**Density of states near the Fermi level, mean nearest-neighbour distance, Fermi velocity and density of crystals of two elements**

The table below lists the density of states near the Fermi level, mean nearest-neighbour distance, Fermi velocity and density of 11 crystals of two elements, all calculated with RPBE in VASP.

```
crystal,structure,DOS within 0.2 eV of the Fermi level (states/eV per atom),mean nearest-neighbour distance (Å),mean Fermi velocity (×10⁵ m/s),density (g/cm³)
LiAl,Fd-3m,0.18,2.77,5.51,1.71
InCu,CsCl type,0.42,2.89,11.11,7.93
MgAl,R-3m,0.41,3.03,11.92,2.13
LaZn,CsCl type,1.12,3.30,3.73,6.13
AlRu,CsCl type,0.83,2.61,5.34,7.73
AlCo,R-3m,0.89,2.51,3.29,5.62
RhMo,P4/mmm,0.56,2.76,6.85,11.02
TiAl,P4/mmm,0.91,2.84,3.67,3.75
VW2,Fmmm,0.59,2.67,5.78,14.94
PtSi,CsCl type,0.36,2.68,9.08,12.54
YS,rock salt,0.47,2.79,8.41,4.65
```

No crystal here goes above the density of states near the Fermi level of LaZn, which is 1.12 states/eV per atom, or below that of LiAl, which is 0.18 states/eV per atom. The Fermi velocity and the density of states near the Fermi level mostly pull in opposite directions here: a higher Fermi velocity usually comes with a lower density of states near the Fermi level. Not all crystals follow this pattern. The Fermi velocity is higher for InCu (11.11 ×10⁵ m/s) than for LiAl (5.51 ×10⁵ m/s), whereas the density of states near the Fermi level of InCu (0.42 states/eV per atom) is higher than that of LiAl (0.18 states/eV per atom). LaZn is a further exception. Its Fermi velocity is higher than that of AlCo (3.73 ×10⁵ m/s against 3.29 ×10⁵ m/s), yet its density of states near the Fermi level is higher than that of AlCo (1.12 states/eV per atom against 0.89 states/eV per atom). With RPBE, volumes are usually a bit larger than the measured values, and the densities correspondingly a bit too low.